For 15 crystals of space group Cc, the band gap, volume per atom and density were calculated with VASP 6.6.1 at the PBEsol level. The results are given in the table. The possibility of making all of these crystals is not shown by these calculations, and some of the crystals exist only on paper.

```
crystal      band gap (eV)  volume per atom (Å³)  density (g/cm³)
Sc2Al2GaSb5           0.72                31.165              4.4
AlGa3Sb4              0.21                28.741              5.2
Hg2SeS                0.00                27.240              7.8
GaSbSe3               0.85                26.741              5.3
Mg2In4SbAs            0.00                24.561              6.0
AlGaSe3               1.45                24.386              4.5
CdSiAsP               1.09                22.306              4.6
TiAl2WSn2             0.00                19.544              7.4
ZnP2O6                4.84                13.441              3.1
CdPdO3                0.00                13.100              6.8
ScInO3                2.45                11.804              5.8
VPO5                  1.68                11.711              3.3
Ti2SiN4               1.33                10.935              3.9
LaScBe2O5             4.24                10.904              4.8
WMoN2                 0.00                 9.937             12.9
```

A tendency is observed for the density to be lower where the band gap is larger. Not every pair fits. For ScInO3 the band gap is 2.45 eV and the density is 5.8 g/cm³. For Sc2Al2GaSb5 they are 0.72 eV and 4.4 g/cm³. The density of ScInO3 is higher, although its band gap is larger. An exception is likewise recorded for LaScBe2O5 relative to Ti2SiN4. The larger band gap belongs to LaScBe2O5, at 4.24 eV against 1.33 eV, yet a density of 4.8 g/cm³ is obtained for LaScBe2O5, which is higher than the 3.9 g/cm³ of Ti2SiN4. A mean density of 3.7 g/cm³ is obtained for the 3 crystals that contain phosphorus, compared with 6.2 g/cm³ for the rest.